# Drude plasma energy and Poisson's ratio in a set of crystals that contain molybdenum

Here we have calculated the Drude plasma energy and Poisson's ratio for 15 crystals that contain molybdenum, using PBEsol as the method and Quantum ESPRESSO as the program, and collected the results in a table.

| crystal | structure | Drude plasma energy (eV) | Poisson's ratio |
|---|---|---|---|
| TiMoN | P3m1 | 4.90 | 0.270 |
| TaMo2 | CdI2 type | 7.66 | 0.318 |
| IrMo | Pmma | 6.99 | 0.261 |
| TiMo2 | CdI2 type | 6.16 | 0.349 |
| HfMoSi | P3m1 | 4.22 | 0.370 |
| NbMo | CsCl type | 8.53 | 0.330 |
| WMo | CsCl type | 7.72 | 0.295 |
| MoSb | WC type | 4.44 | 0.282 |
| NiMo3 | Cu3Au type | 7.65 | 0.352 |
| NiMo | P4/mmm | 6.97 | 0.329 |
| TaMo3 | Cmmm | 7.19 | 0.311 |
| NbVMo | I4mm | 6.73 | 0.399 |
| TaMo3 | P4/mmm | 7.80 | 0.307 |
| NbWMo2 | Heusler | 7.71 | 0.306 |
| MoP | WC type | 5.56 | 0.245 |

If we sort the table by Drude plasma energy, NbMo comes out on top with 8.53 eV, and HfMoSi sits at the bottom with 4.22 eV. Sorting the table by Poisson's ratio leaves the values of Drude plasma energy in no recognisable order, so the two appear unrelated in this set. It can also help to split the table into groups. The 3 crystals that contain niobium have a mean Drude plasma energy of 7.66 eV, while the rest have a mean of 6.44 eV.